**Crystals of space group P-62m that contain fluorine compared by lattice parameter a, band gap and formation energy**

Here we compare lattice parameter a, band gap and formation energy for 7 crystals of space group P-62m that contain fluorine. The values come from calculations with PBEsol, run in VASP 6.6.1.

| crystal | a (Å) | band gap (eV) | formation energy (eV/atom) |
|---|---|---|---|
| ThK2F6 | 6.55 | 6.6 | -3.631 |
| ThCs2F6 | 7.14 | 6.4 | -3.614 |
| Mg2SnF6 | 5.10 | 3.9 | -2.980 |
| Y3CF5 | 6.50 | 1.2 | -2.875 |
| Zn2SnF6 | 5.13 | 2.6 | -2.191 |
| Hg2SnF6 | 5.21 | 0.0 | -1.743 |
| K2LiF6 | 6.51 | 0.0 | -1.624 |

Formation energy and band gap tend to move in opposite directions. Where the formation energy is higher, the band gap is mostly smaller. Take Zn2SnF6 and Y3CF5. Zn2SnF6 has the higher formation energy, -2.191 eV/atom against -2.875 eV/atom. But its band gap is larger, 2.6 eV against 1.2 eV.